Calculations with revPBE in GPAW supply the ionisation energy and minimum direct gap of the 13 films with (11-20) faces gathered in the following table. Before these calculations, the structures were relaxed with another method, PBEsol.

```
crystal           crystal structure   film  ionisation energy (eV)  minimum direct gap (eV)
VInC2(11-20)                    R3m  6.8 Å                    3.86                      0.4
Ga2AsP(11-20)                  P3m1  7.8 Å                    5.20                      1.9
AlGaSbP(11-20)                  R3m  4.1 Å                    5.32                      1.8
GaCuSO(11-20)                  P3m1  3.5 Å                    5.32                      1.9
Zn2TeS(11-20)                   R3m  8.1 Å                    5.39                      2.0
Al2GaP3(11-20)                 P3m1  5.8 Å                    5.40                      0.6
ZnCdTeSe(11-20)                P3m1  6.4 Å                    5.43                      2.0
ZnHgSe2(11-20)                 P3m1  4.1 Å                    5.61                      2.3
Zn2PI(11-20)                    R3m  4.0 Å                    5.69                      3.0
AlN(11-20)                 wurtzite  9.4 Å                    5.72                      3.1
MgZn2HgS4(11-20)               P3m1  9.8 Å                    5.85                      2.0
MgZnHgS3(11-20)                P3m1  7.9 Å                    6.00                      2.0
BN(11-20)                  wurtzite  5.1 Å                    6.45                      4.0
```

Between VInC2(11-20) and BN(11-20) lies the full spread in minimum direct gap, from 0.4 eV to 4.0 eV. In general, a larger minimum direct gap goes together with a higher ionisation energy, though not in every case. Against this tendency, Zn2PI(11-20) has a larger minimum direct gap than MgZnHgS3(11-20) (3.0 eV against 2.0 eV) but a lower ionisation energy (5.69 eV against 6.00 eV).